Table of volume per atom, density and formation energy for crystals that contain silicon

Calculations with MACE-MPA-0 in MACE 0.3.16 gave the volume per atom, density and formation energy listed here for 12 crystals that contain silicon.

```
crystal           structure  volume per atom (Å³)  density (g/cm³)  formation energy (eV/atom)
Mg2SiSnP4                C2                23.108             2.87                       -0.39
Hf2Si                I4/mcm                18.659            11.42                       -0.74
ZrPdSi2Ge2               C2                16.765             6.59                       -0.22
RuMoSi         half-Heusler                16.577             7.52                       -0.20
HfTiSi2                Pmmm                15.991             7.33                       -0.47
Ti3MoSi4                 Pm                14.552             5.02                       -0.66
NbMnSi2                P2_1                14.398             5.88                       -0.40
CoNi3Si8               Pmmm                13.285             4.79                       -0.40
Co2SiGe              Pmn2_1                12.408             7.31                       -0.37
NiSi2                I4/mmm                12.194             5.21                       -0.01
HfGa4Si2GeO14            Cm                11.808             5.18                       -2.40
CrCoSi2                P2_1                11.576             5.99                       -0.42
```

Of all entries, Hf2Si has the highest density (11.42 g/cm³) and Mg2SiSnP4 the lowest (2.87 g/cm³). No clear connection between the density and the volume per atom appears in these data.

The density follows from two quantities: mean atomic mass and volume per atom. Their ratio, in u per Å³, is converted to g/cm³ by the factor 1.6605. Of the crystals, 3 contain hafnium. Their mean density is 7.98 g/cm³, compared with 5.69 g/cm³ for the remainder.